# Table of mean nearest-neighbour distance and estimated Vickers hardness: crystals that contain antimony

The table below lists the mean nearest-neighbour distance and estimated Vickers hardness of 11 crystals that contain antimony, which I calculated with PBE+D3(BJ) in CP2K. These are calculated results only. They do not show whether all the crystals can be made, and some have never existed except on paper.

```
crystal	mean nearest-neighbour distance (Å)	estimated Vickers hardness (GPa)
Al4SbAs3 (Pmm2)	2.483	5.7
Al3Ga3Sb3As2P (P31m)	2.479	5.4
AlGaIn2Sb4 (R3m)	2.725	3.5
InAlSb2 (P3m1)	2.715	3.6
AlGaIn2Sb4 (I-4)	2.712	3.8
Al4SbAs2P (Pm)	2.443	6.0
InAlSb2 (I-42d)	2.711	3.8
GaInSbAs (R3m)	2.622	3.4
GaInSbP (Pmm2)	2.531	4.4
InAlSb2 (P-4m2)	2.723	3.7
AlGaSbAs (Pm)	2.533	5.3
```

As a rule in this table, a larger mean nearest-neighbour distance goes together with a lower estimated Vickers hardness. One pair that does not fit is InAlSb2 (P-4m2) (mean nearest-neighbour distance 2.723 Å, estimated Vickers hardness 3.7 GPa) and GaInSbAs (mean nearest-neighbour distance 2.622 Å, estimated Vickers hardness 3.4 GPa). The mean nearest-neighbour distance of InAlSb2 (P-4m2) is larger, and still its estimated Vickers hardness is higher. Of all entries, AlGaIn2Sb4 (R3m) comes out with the largest mean nearest-neighbour distance (2.725 Å). The smallest mean nearest-neighbour distance is that of Al4SbAs2P, at 2.443 Å.